## Calculated change in volume per atom and distance to the site's neighbours of point defects in crystals that contain hafnium

The change in volume per atom and distance to the site's neighbours listed here for 15 point defects in crystals that contain hafnium are calculated values (MACE-MPA-0+D3(BJ), MACE).

```
crystal      crystal structure                      defect  change in volume (%)  mean distance to neighbours (Å)
ZrHfSnSe6                 P3m1  Ta-doped, cell of 36 atoms                −0.978                            2.619
HfSi2SnO8                I-4m2  Al-doped, cell of 48 atoms                −1.653                            2.182
Hf3Se2S4                 P-3m1   P-doped, cell of 36 atoms                −0.625                            2.532
HfPtSnSe6                 P3m1  Ti-doped, cell of 36 atoms                −2.967                            2.570
Ba3HfTi2O9                Amm2                     11.1% N                 0.121                            1.982
ZrHf2Se6                 P-3m1  Ta-doped, cell of 36 atoms                −1.212                            2.612
BaSrZrHfO6              P4/mmm  Sb-doped, cell of 40 atoms                −1.127                            2.020
HfPt3Te4Se4               P3m1   I-doped, cell of 36 atoms                 0.746                            2.693
Hf2SeS3                   P3m1  Lu-doped, cell of 24 atoms                 0.173                            2.626
ZrHfTi2S8                 P2/m   V-doped, cell of 24 atoms                −1.361                            2.413
HfSnS4                   P-3m1                      25% Al                −2.132                            2.459
Hf2TiVO8                    Pm  In-doped, cell of 24 atoms                −2.581                            2.107
HfS2                 CdI2 type  Zn-doped, cell of 27 atoms                −2.485                            2.555
ZrHf3S8                   C2/m                    6.25% Br                 2.171                            2.764
HfTi3O8                   Immm                    16.7% Nb                 2.262                            2.010
```

- The largest distance to the site's neighbours belongs to ZrHf3S8 with 6.25% Br, at 2.764 Å, and the smallest distance to the site's neighbours to Ba3HfTi2O9 with 11.1% N, at 1.982 Å.
- No consistent trend links distance to the site's neighbours and change in volume per atom in these data.
- With almost equal distances to the site's neighbours, 1.982 Å for Ba3HfTi2O9 with 11.1% N and 2.010 Å for HfTi3O8 with 16.7% Nb, the two crystals still differ clearly in change in volume per atom: 0.121 % against 2.262 %.